The following table gives the gap between filled and empty levels and substitution energy of 16 point defects in crystals that contain fluorine. The values are results of r2SCAN calculations carried out in GPAW.

```
crystal   crystal structure                      defect  gap between filled and empty levels (eV)  substitution energy (eV)
SrF2               fluorite  Ag-doped, cell of 24 atoms                                      1.06                      9.44
RbCdF3     cubic perovskite  In-doped, cell of 35 atoms                                      0.00                      0.65
CaCrF4               I4/mcm  Cl-doped, cell of 24 atoms                                      1.88                      2.84
KMgF3      cubic perovskite  Cs-doped, cell of 35 atoms                                      8.29                      0.73
InF3                   R-3c  Pb-doped, cell of 32 atoms                                      0.48                      2.88
Al2GaF9                Cmmm  Cl-doped, cell of 24 atoms                                      5.06                      3.94
PbF2               fluorite  Ba-doped, cell of 24 atoms                                      5.06                     -4.76
CsF               rock salt   K-doped, cell of 32 atoms                                      6.12                      0.10
YScF6                 Fm-3m  Zr-doped, cell of 32 atoms                                      0.00                      3.40
ZnF2                 rutile  Au-doped, cell of 24 atoms                                      1.09                      5.68
NaBiF4                 R-3m  Zn-doped, cell of 24 atoms                                      0.00                      2.12
K2SiF6                Fm-3m  Rb-doped, cell of 36 atoms                                      8.54                      0.01
Cd2HgF6               P-3m1  In-doped, cell of 36 atoms                                      0.00                     -0.76
CsCdF3     cubic perovskite  Mg-doped, cell of 35 atoms                                      4.37                     -3.81
Rb2NaYF6              Fm-3m  Zr-doped, cell of 40 atoms                                      0.00                      3.25
CdSnF6                  R-3  In-doped, cell of 32 atoms                                      0.00                      0.62
```

The substitution energy and the gap between filled and empty levels show no evident connection here. Defect energies are for neutral defects, with atoms exchanged with the pure elements.